## Sheets that contain selenium: density of states near the Fermi level and net spin moment per atom

What follows is a table of 9 sheets that contain selenium. The density of states near the Fermi level and net spin moment per atom in it were calculated at the PBE level with FLEUR MaX-R8.1. The crystal structures were relaxed beforehand with PBEsol, not with the method used for these values.

| crystal | DOS within 0.2 eV of the Fermi level (states/eV per atom) | net moment per atom (μB) |
|---|---|---|
| MnPSe3 | 0.41 | 0.906 |
| NiSe | 1.33 | 0.402 |
| VSnSe4 | 0.48 | 0.128 |
| VTeSe | 0.55 | 0.289 |
| TaCrSe4 | 0.36 | 0.423 |
| VMn2SbSe5 | 0.51 | 1.274 |
| HfVSe4 | 0.43 | 0.190 |
| VSeS | 0.40 | 0.299 |
| VSnSe2S2 | 0.44 | 0.118 |

Of all the entries, TaCrSe4 has the lowest density of states near the Fermi level (0.36 states/eV per atom), while NiSe has the highest (1.33 states/eV per atom). There is no clear trend linking density of states near the Fermi level and net spin moment per atom among the entries here.